### Table of maximum atomic spin moment and volume per atom for crystals that contain neodymium

Here we look at 11 crystals that contain neodymium. Their maximum atomic spin moment and volume per atom were calculated in the unnamed code with r2SCAN, and the table below shows the results.

| crystal | structure | max. spin moment of an atom (μB) | volume per atom (Å³) |
|---|---|---|---|
| Nd2CuO4 | I4/mmm | 2.8 | 13.17 |
| NdAgO2 | I4_1/amd | 2.9 | 15.72 |
| NaNdO2 | I4_1/amd | 2.9 | 15.08 |
| NdGa3 | Cu3Au type | 3.1 | 20.28 |
| NdB6 | Pm-3m | 3.3 | 10.10 |
| NdS | rock salt | 3.3 | 24.10 |
| LaNdS2 | P4/mmm | 3.3 | 24.92 |
| NdSe | rock salt | 3.4 | 27.21 |
| NdTe | rock salt | 3.5 | 33.28 |
| Nd3Tl | Cu3Au type | 3.6 | 30.78 |
| CaNdMg4 | F-43m | 3.7 | 28.16 |

Of all the crystals here, CaNdMg4 has the largest maximum atomic spin moment (3.7 μB), while Nd2CuO4 has the smallest (2.8 μB). As a rule, though not without exceptions, the crystals whose volume per atom is larger are also those whose maximum atomic spin moment is larger. Not every pair follows the trend. Compare NdAgO2 and NdB6: the volume per atom is 15.72 Å³ for NdAgO2 and 10.10 Å³ for NdB6, while the maximum atomic spin moment is 2.9 μB and 3.3 μB, so here the maximum atomic spin moment is smaller for the crystal whose volume per atom is larger.